## Change in volume per atom and density of states near the Fermi level of point defects in crystals that contain tellurium

Listed below are 9 point defects in crystals that contain tellurium with their change in volume per atom and density of states near the Fermi level, each worked out in VASP with r2SCAN.

```
crystal,crystal structure,defect,change in volume (%),DOS within 0.4 eV of the Fermi level (states/eV per atom)
InTe,rock salt,"Se-doped, cell of 32 atoms",-1.0,0.4
PtTe2,CdI2 type,"S-doped, cell of 27 atoms",-0.9,0.4
ScTe,P6_3/mmc,6.25% Cl,-0.2,0.7
LaTe,rock salt,"I-doped, cell of 32 atoms",0.1,0.7
Cd3TeSe2,P-3m1,"Bi-doped, cell of 24 atoms",0.4,0.2
RhTe2,Pa-3,"I-doped, cell of 24 atoms",0.8,0.6
GaIn2Te3,P-3m1,"Sn-doped, cell of 24 atoms",2.2,0.4
PdTe,NiAs type,"In-doped, cell of 32 atoms",2.3,0.5
InCuTeS,R3m,"Cd-doped, cell of 28 atoms",3.2,0.3
```

Sorting by density of states near the Fermi level leaves the change in volume per atom scattered without a clear pattern.